The table below lists the distance to the site's neighbours and substitution energy of 12 point defects in crystals that contain lithium, all calculated with r2SCAN in the unnamed plane-wave code.

| crystal | crystal structure | defect | mean distance to neighbours (Å) | substitution energy (eV) |
|---|---|---|---|---|
| Ac4LiHgGe2 | R-3m | Zn-doped, cell of 32 atoms | 3.29 | 0.42 |
| LiZrAlPd | F-43m | Na-doped, cell of 32 atoms | 2.81 | 1.52 |
| LiRh2Si2 | P4/mbm | Sb-doped, cell of 30 atoms | 2.71 | 2.00 |
| Li3NbS4 | P-43m | Ag-doped, cell of 32 atoms | 2.58 | 1.91 |
| Li2CdGeSe4 | I-42m | Zn-doped, cell of 40 atoms | 2.49 | 0.01 |
| LiFeP | P4/nmm | Pt-doped, cell of 24 atoms | 2.35 | -0.64 |
| LiNbO2 | P6_3/mmc | P-doped, cell of 32 atoms | 2.32 | 6.39 |
| LiGeBO4 | I-4 | Hg-doped, −1.2% biaxial strain in the (001) plane, cell of 56 atoms | 2.30 | 6.82 |
| Li3N | P6/mmm | S-doped, cell of 32 atoms | 2.29 | -1.07 |
| Li2NbBiO6 | R3 | Pb-doped, cell of 70 atoms | 2.27 | 1.38 |
| LiLaTi2O6 | Pmm2 | Nb-doped, cell of 40 atoms | 1.98 | 1.63 |
| Li6BrClO2 | P4/mmm | Mg-doped, cell of 30 atoms | 1.96 | 2.54 |

If we compare the substitution energy with the distance to the site's neighbours, no clear pattern emerges from these crystals. Averaging the substitution energy over the 5 crystals that contain oxygen gives 3.75 eV, compared with 0.59 eV for the rest. In what follows the defects are neutral, and the energies assume that atoms are exchanged with the pure elements.